### Longitudinal speed of sound, elastic constant C12, linear thermal expansion coefficient at 300 K and Young's modulus of crystals of space group Pm-3m

We report here the longitudinal speed of sound, elastic constant C12, linear thermal expansion coefficient at 300 K and Young's modulus of 14 crystals of space group Pm-3m, each calculated with PET-OMAD-S in UPET.

| crystal | longitudinal speed of sound (km/s) | C12 (GPa) | linear thermal expansion at 300 K (×10⁻⁶/K) | Young's modulus (GPa) |
|---|---|---|---|---|
| Sc3PbB | 5.372 | 24 | 10.2 | 158.98 |
| SrB6 | 9.077 | 4 | 5.5 | 269.47 |
| La3InN | 3.966 | 37 | 8.1 | 80.44 |
| Ti3CdC | 6.697 | 70 | 7.3 | 231.71 |
| NbO | 7.307 | 117 | 5.6 | 302.00 |
| YRh3C | 5.658 | 146 | 8.4 | 212.02 |
| Ca3GeN | 6.004 | 27 | 12.5 | 102.95 |
| Sc3InC | 6.586 | 43 | 7.7 | 189.89 |
| Lu3InN | 4.093 | 51 | 9.4 | 158.56 |
| Sr3PbO | 3.910 | 22 | 17.0 | 85.45 |
| Zr3HfN4 | 6.954 | 99 | 6.5 | 356.34 |
| Sc3SnB | 6.238 | 27 | 8.4 | 161.55 |
| Zr4C3N | 7.853 | 87 | 6.2 | 374.40 |
| CaB6 | 9.842 | 11 | 6.0 | 188.01 |

The longitudinal speed of sound ranges from 3.910 km/s for Sr3PbO to 9.842 km/s for CaB6. With few exceptions, the linear thermal expansion coefficient at 300 K is smaller where the longitudinal speed of sound is higher. Exceptions do occur. Ca3GeN has a higher longitudinal speed of sound than La3InN (6.004 km/s against 3.966 km/s), yet its linear thermal expansion coefficient at 300 K is larger (12.5 ×10⁻⁶/K against 8.1 ×10⁻⁶/K). For La3InN and Sr3PbO, the longitudinal speed of sound is nearly identical (3.966 km/s, 3.910 km/s), while the linear thermal expansion coefficient at 300 K differs clearly (8.1 ×10⁻⁶/K, 17.0 ×10⁻⁶/K).